Electron affinity, minimum direct gap and ionisation energy of films that contain barium: calculated values

For 12 films that contain barium, the electron affinity, minimum direct gap and ionisation energy were computed with HSE06 in VASP 6.6.1, and the results appear in the table. Before these calculations, the crystal structures had been relaxed with PBEsol.

| crystal | crystal structure | film | electron affinity (eV) | minimum direct gap (eV) | ionisation energy (eV) |
|---|---|---|---|---|---|
| Ba2YNbO6(110) | – | 9 Å, O at the surface | 2.70 | 3.553 | 6.25 |
| Ba2PtH6(110) | Cmce | 10.9 Å | 1.37 | 2.931 | 4.31 |
| Ba2SrS3(100) | – | 11 Å, Ba at the surface | 1.62 | 2.676 | 4.30 |
| Ra4Ba6Sr5S15(100) | – | 11 Å, Ra at the surface | 1.49 | 2.628 | 4.12 |
| Ba6Sr5Ca4S15(100) | – | 11 Å, Ca at the surface | 2.26 | 2.613 | 4.85 |
| BaS(110) | rock salt | 20.2 Å | 1.87 | 2.588 | 4.41 |
| BaAl2Te4(100) | I422 | 12.7 Å | 3.34 | 2.560 | 5.90 |
| BaNiO3(11-20) | P6_3mc | 8.4 Å | 3.98 | 2.551 | 6.51 |
| BaTe(110) | rock salt | 12.3 Å | 2.36 | 1.938 | 4.30 |
| BaTe3(100) | P-42_1m | 11.9 Å | 3.90 | 1.564 | 5.41 |
| BaHfN2(11-20) | R3m | 9.1 Å | 2.16 | 1.259 | 3.37 |
| Ba2Sn(010) | Pnma | 11.1 Å | 2.04 | 0.480 | 2.52 |

Among these crystals, BaNiO3(11-20) had the largest electron affinity, at 3.98 eV, and Ba2PtH6(110) the smallest, at 1.37 eV. Broadly, the crystals with the higher ionisation energies were also those with the larger electron affinities. Not every pair followed this tendency. Ba2PtH6(110) had the higher ionisation energy (4.31 eV against 3.37 eV for BaHfN2(11-20)), yet its electron affinity was smaller: 1.37 eV against 2.16 eV. The mean electron affinity was 3.20 eV for the 3 crystals that contain tellurium and 2.17 eV for the remainder.